The table below lists the calculated surface energy, band gap and ionisation energy of 14 films that contain sodium. All values were obtained with PBE in VASP 6.6.1.

```
crystal         crystal structure    film  surface energy (J/m²)  band gap (eV)  ionisation energy (eV)
NaBiF4(11-20)                R-3m   8.2 Å                   0.23          4.321                   6.642
NaBr(001)               rock salt  15.1 Å                   0.12          4.162                   6.404
NaInF4(11-20)                R-3m   7.8 Å                   0.30          4.093                   8.110
NaNbO3(10-11)                 R-3   4.5 Å                   0.53          3.881                   6.481
NaVO3(001)                   C2/c   8.4 Å                   0.36          2.922                   6.550
Na2Se(110)           antifluorite   9.7 Å                   0.33          2.009                   4.604
NaS2(110)                   I-42d   6.9 Å                   0.24          1.992                   5.336
NaGaSe2(101)               I4/mcm   7.4 Å                   0.39          1.929                   5.419
NaLaO2(110)              I4_1/amd  10.2 Å                   1.14          1.882                   3.537
NaYbS2(11-20)                R-3m   5.9 Å                   0.93          1.831                   4.599
NaS(11-20)               P6_3/mmc   9.0 Å                   0.38          1.409                   4.076
Na2Ag2TeO(100)               Cmm2  12.2 Å                   0.21          1.202                   4.319
Na3AsSe4(100)             P-42_1c  14.8 Å                   0.21          0.798                   5.526
Na3Sb(110)                  Fm-3m   5.3 Å                   0.30          0.281                   2.992
```

The ionisation energy ranges from 2.992 eV for Na3Sb(110) up to 8.110 eV for NaInF4(11-20). The ionisation energy and the band gap largely move together, so a higher ionisation energy mostly comes with a larger band gap. The trend does not hold for Na3AsSe4(100) and NaLaO2(110). Although the ionisation energy of Na3AsSe4(100), 5.526 eV, is higher than that of NaLaO2(110), 3.537 eV, its band gap is smaller, at 0.798 eV against 1.882 eV.